Calculated effective hole mass, band gap and volume per atom for crystals that contain bismuth

Calculated with PBE+D3(BJ) in the unnamed plane-wave code, the effective hole mass, band gap and volume per atom of 17 crystals that contain bismuth are collected in the table below.

```json
[
  {"crystal": "AgBiO2 (R-3m)", "hole mass (mₑ)": 1.54, "band gap (eV)": 0.93, "volume per atom (Å³)": 18.5},
  {"crystal": "Bi2SI2O (P-4m2)", "hole mass (mₑ)": 0.88, "band gap (eV)": 1.23, "volume per atom (Å³)": 26.7},
  {"crystal": "LaBiI2O2 (P4mm)", "hole mass (mₑ)": 0.76, "band gap (eV)": 1.65, "volume per atom (Å³)": 25.1},
  {"crystal": "LiBiBr2Cl2 (Cmmm)", "hole mass (mₑ)": 0.72, "band gap (eV)": 2.63, "volume per atom (Å³)": 28.3},
  {"crystal": "Bi4I3Br (Cm)", "hole mass (mₑ)": 0.51, "band gap (eV)": 0.54, "volume per atom (Å³)": 38.5},
  {"crystal": "Bi4S3O3 (C2)", "hole mass (mₑ)": 0.50, "band gap (eV)": 0.60, "volume per atom (Å³)": 20.7},
  {"crystal": "BiSbSe2S (R3m)", "hole mass (mₑ)": 0.44, "band gap (eV)": 0.38, "volume per atom (Å³)": 26.3},
  {"crystal": "InBiSe3 (R3m)", "hole mass (mₑ)": 0.40, "band gap (eV)": 0.65, "volume per atom (Å³)": 26.6},
  {"crystal": "TaBiC2 (P6_3mc)", "hole mass (mₑ)": 0.39, "band gap (eV)": 0.74, "volume per atom (Å³)": 18.6},
  {"crystal": "Bi3SbS6 (R-3m)", "hole mass (mₑ)": 0.36, "band gap (eV)": 0.39, "volume per atom (Å³)": 25.0},
  {"crystal": "BiSbSeS2 (R3m)", "hole mass (mₑ)": 0.35, "band gap (eV)": 0.30, "volume per atom (Å³)": 25.4},
  {"crystal": "BiSb3Se5S (Cm)", "hole mass (mₑ)": 0.34, "band gap (eV)": 0.33, "volume per atom (Å³)": 26.3},
  {"crystal": "Bi2TeSeS (R3m)", "hole mass (mₑ)": 0.26, "band gap (eV)": 0.81, "volume per atom (Å³)": 29.0},
  {"crystal": "InBi2SbTe4S2 (Pm)", "hole mass (mₑ)": 0.21, "band gap (eV)": 0.38, "volume per atom (Å³)": 29.4},
  {"crystal": "Bi4Se3S3 (P2/m)", "hole mass (mₑ)": 0.20, "band gap (eV)": 0.34, "volume per atom (Å³)": 26.9},
  {"crystal": "ScBiTe2Se (R3m)", "hole mass (mₑ)": 0.15, "band gap (eV)": 0.32, "volume per atom (Å³)": 28.8},
  {"crystal": "ScBiSb2Te6 (Pm)", "hole mass (mₑ)": 0.12, "band gap (eV)": 0.46, "volume per atom (Å³)": 31.5}
]
```

Where the band gap is larger, the effective hole mass tends to be larger too. Against the tendency, Bi2TeSeS has a larger band gap than BiSbSe2S (0.81 eV against 0.38 eV) and still an effective hole mass that is smaller, 0.26 mₑ against 0.44 mₑ. The 4 crystals that contain oxygen have a mean effective hole mass of 0.92 mₑ, the others one of 0.34 mₑ.